Here we look at 9 crystals of space group Imm2. Their band gaps, as listed below, are results of calculations with PBE, performed in PySCF 2.15.1. The geometry of each crystal was fixed in advance by a relaxation with PBEsol. We should point out that the mean atomic mass is simply obtained from the formula and was not calculated.

| crystal | mean atomic mass (u) | band gap (eV) |
|---|---|---|
| InSb | 118.3 | 0.00 |
| TaNbAsP | 94.9 | 0.00 |
| AlIn2Sb2P | 88.5 | 0.16 |
| In3SbP2 | 88.0 | 0.00 |
| In3As2P | 87.5 | 0.00 |
| Al4BSb5 | 72.8 | 0.43 |
| In2S3 | 65.2 | 0.74 |
| Al3As2P | 43.6 | 1.55 |
| Al3AsP2 | 36.3 | 1.53 |

Averaged over the 4 crystals that contain aluminium, the band gap comes to 0.92 eV, compared with 0.15 eV for the others. The table suggests an inverse connection between mean atomic mass and band gap. Crystals with a higher mean atomic mass usually show a smaller band gap. Not every crystal fits this picture. For AlIn2Sb2P the mean atomic mass is 88.5 u, which is higher than the 87.5 u of In3As2P, but for In3As2P the band gap is 0.00 eV, and that of AlIn2Sb2P, 0.16 eV, is larger.